# Crystals that contain strontium: net spin moment per atom, density and degree of spin polarisation near the Fermi level

This covers 6 crystals that contain strontium. For each one the table gives net spin moment per atom, density and degree of spin polarisation near the Fermi level, calculated with revPBE in SIESTA.

```
crystal,net moment per atom (μB),density (g/cm³),degree of spin polarisation (%)
SrRu2PbO6 (Imm2),0.350,7.66,37
BaSrRu2O6 (Imm2),0.369,6.60,41
Sr2NbRuO6 (I4/m),0.100,5.92,88
SrCaRu2O6 (Imm2),0.371,5.72,56
Sr2MnCoO5 (P4/mmm),0.674,5.24,71
Sr2VO4 (I4/mmm),0.129,5.02,86
```

Sr2VO4 has the lowest density here, 5.02 g/cm³. At the other end is SrRu2PbO6, with 7.66 g/cm³. There is a rough inverse trend. A higher degree of spin polarisation near the Fermi level mostly comes with a lower density. It doesn't hold for every pair. Sr2NbRuO6 has a degree of spin polarisation near the Fermi level of 88 % and Sr2MnCoO5 one of 71 %. Still, the density of Sr2NbRuO6 (5.92 g/cm³) is higher than that of Sr2MnCoO5 (5.24 g/cm³).

The calculations say nothing about whether each crystal can be made. Some of them exist only on paper.